We calculate the density and volume per atom of 14 crystals of space group R-3m with PET-MAD-S 1.6+D3(BJ) in UPET 0.3.1 and collect the values in the table below. Unlike the other columns, the mean atomic mass follows directly from the formula.

| crystal | density (g/cm³) | volume per atom (Å³) | mean atomic mass (u) |
|---|---|---|---|
| Bi2Te2Se | 7.7 | 32.60 | 150.43 |
| PbBi6Te10 | 7.7 | 34.90 | 161.00 |
| InAgO2 | 7.3 | 14.57 | 63.67 |
| YInN2 | 7.2 | 13.36 | 57.94 |
| BaHgO2 | 6.5 | 23.53 | 92.48 |
| Sb8Te9 | 6.4 | 32.40 | 124.85 |
| NaLuS2 | 5.2 | 21.05 | 65.52 |
| KLuS2 | 4.8 | 24.04 | 69.55 |
| BSe | 4.8 | 15.64 | 44.89 |
| InS | 4.6 | 26.34 | 73.44 |
| BaSrI2F2 | 4.6 | 31.05 | 86.12 |
| RbLaF4 | 4.4 | 18.72 | 50.06 |
| LiAlO2 | 3.5 | 7.82 | 16.48 |
| MgCl2 | 2.4 | 22.14 | 31.74 |

Crystals that contain tellurium (3 of them) reach a mean density of 7.3 g/cm³, against 5.0 g/cm³ for the rest. In most pairs of crystals, the one with the higher mean atomic mass also has the higher density. Compare BaSrI2F2 with YInN2: BaSrI2F2 has the higher mean atomic mass (86.12 u versus 57.94 u) but the lower density (4.6 g/cm³ versus 7.2 g/cm³). Why is BaSrI2F2 less dense despite its heavier atoms? Each atom of BaSrI2F2 occupies 31.05 Å³, while an atom of YInN2 occupies 13.36 Å³, and this larger volume outweighs the higher mass.